### Survey of density of states near the Fermi level and formation energy in crystals that contain platinum

For this screening we calculated the density of states near the Fermi level and formation energy of 11 crystals that contain platinum using PBE+D3(BJ) as implemented in GPAW 26.7.0, and the results are collected in the table. The column with the mean atomic mass needs no calculation, since it follows from the chemical formula.

| crystal | structure | DOS within 0.2 eV of the Fermi level (states/eV per atom) | formation energy (eV/atom) | mean atomic mass (u) |
|---|---|---|---|---|
| ZrHfPtSe6 | P3m1 | 0.132 | -1.0126 | 104 |
| HfPtSe4 | P-3m1 | 0.131 | -0.8399 | 115 |
| NbPt2Te4S2 | P3m1 | 0.567 | -0.4388 | 118 |
| NiPtTe2 | R3m | 0.515 | -0.2361 | 127 |
| NbPtTe2Se2 | Pm | 0.570 | -0.4100 | 117 |
| ZrPt2Se6 | P-3m1 | 0.156 | -0.6939 | 106 |
| PtWTe2Se2 | P3m1 | 0.464 | -0.0989 | 132 |
| TaPtSe2S2 | P-3m1 | 0.343 | -0.6192 | 100 |
| NbPtTe4 | P2/m | 0.641 | -0.2503 | 133 |
| VPt2Se6 | P-3m1 | 0.409 | -0.4344 | 102 |
| NbPtSe4 | C2/m | 0.627 | -0.4462 | 101 |

As a rule, though not without exceptions, a crystal with a higher density of states near the Fermi level in this table also has a higher formation energy. An exception to this trend shows up with NbPtSe4 and PtWTe2Se2. Although NbPtSe4 has the higher density of states near the Fermi level of the two (0.627 states/eV per atom against 0.464 states/eV per atom), its formation energy is lower, at -0.4462 eV/atom against -0.0989 eV/atom. At the top of the range, the density of states near the Fermi level of NbPtTe4 is highest, at 0.641 states/eV per atom. At the bottom sits HfPtSe4, with 0.131 states/eV per atom.

Not every crystal here is known to be makeable. Calculations of this kind can't settle that, and some exist only on paper.